## Results: densities of crystals of space group P-43m

In the table, 10 crystals of space group P-43m are listed together with their densities, obtained from PBE calculations performed in VASP. No calculation is involved in the mean atomic mass, which is determined by the formula.

```
crystal   density (g/cm³)  mean atomic mass (u)
Bi4F                 9.56                   171
In4SbAs3             5.34                   101
FeBr4                3.45                    75
Zn3S4                3.62                    46
Nb3B5                5.05                    42
RuMoB4               4.04                    40
ZrSi7                2.65                    36
Be3CdS4              3.24                    33
SiP7                 2.50                    31
B7Se                 3.46                    19
```

In general, the mean atomic mass is higher where the density is higher. A counterexample is RuMoB4, whose density (4.04 g/cm³) is higher than that of FeBr4 (3.45 g/cm³) but whose mean atomic mass (40 u) is lower than the value for FeBr4 (75 u). The volume per atom is 36.1 Å³ for FeBr4 and 16.4 Å³ for RuMoB4. This difference accounts for the lower density of FeBr4, even though its atoms are heavier. B7Se and ZrSi7 likewise depart from the tendency. The density of B7Se is higher (3.46 g/cm³ versus 2.65 g/cm³), but its mean atomic mass of 19 u is lower than the 36 u obtained for ZrSi7. The lower density of ZrSi7 compared with B7Se is explained by its volume per atom of 22.6 Å³, against 9.3 Å³, which outweighs its heavier atoms.